Density of states near the Fermi level and mean nearest-neighbour distance of films with (001) faces that contain tungsten

Listed are 18 films with (001) faces that contain tungsten and their density of states near the Fermi level and mean nearest-neighbour distance. The calculations used PBE and were carried out in Quantum ESPRESSO 7.5.

```
crystal        crystal structure                     film  DOS within 0.2 eV of the Fermi level (states/eV per atom)  mean nearest-neighbour distance (Å)
V2WB3(001)                     –    9 Å, W at the surface                                                      0.555                               2.0015
GaW4S8(001)                F-43m                    9.8 Å                                                      0.358                               2.3358
WSiGe(001)                  Cmcm                   11.6 Å                                                      0.625                               2.5715
Ta2WSi6(001)                   –  13 Å, Ta at the surface                                                      0.580                               2.5493
WO2(001)                  rutile                    5.4 Å                                                      0.189                               1.9175
W(001)                       bcc                    6.4 Å                                                      1.193                               2.6246
FeWMo(001)                     –   13 Å, W at the surface                                                      0.863                               2.5858
W2Mo(001)                   Fmmm                   20.2 Å                                                      0.623                               2.7143
W2MoSi6(001)                Immm                   14.5 Å                                                      0.434                               2.5859
TiWO4(001)                P2_1/c                    7.5 Å                                                      0.424                               1.9023
TaVWSi6(001)                   –   13 Å, V at the surface                                                      0.586                               2.5210
PtW(001)                    Pmma                    5.0 Å                                                      0.787                               2.7313
HfTaWSi6(001)                  –  13 Å, Hf at the surface                                                      0.437                               2.5759
WMo2(001)                   Fmmm                    6.7 Å                                                      0.987                               2.6797
NbW(001)                    Cmme                    9.2 Å                                                      0.725                               2.7457
WSi2(001)                 I4/mmm                   11.8 Å                                                      0.513                               2.5742
TaNbWSi6(001)                  –  13 Å, Nb at the surface                                                      0.542                               2.5544
NbW2Si6(001)                C2/m                    9.0 Å                                                      0.519                               2.5369
```

W(001) has the highest density of states near the Fermi level in the table, 1.193 states/eV per atom. The lowest density of states near the Fermi level belongs to WO2(001), at 0.189 states/eV per atom. As a rule here, the density of states near the Fermi level is higher in crystals whose mean nearest-neighbour distance is larger.

W2MoSi6(001) and TaVWSi6(001) go against this. Although W2MoSi6(001) has the larger mean nearest-neighbour distance of the two (2.5859 Å and 2.5210 Å), its density of states near the Fermi level of 0.434 states/eV per atom is lower than the 0.586 states/eV per atom of TaVWSi6(001). With 2.5858 Å and 2.5759 Å, FeWMo(001) and HfTaWSi6(001) have almost equal mean nearest-neighbour distances. Their densities of states near the Fermi level, 0.863 states/eV per atom and 0.437 states/eV per atom, are clearly apart.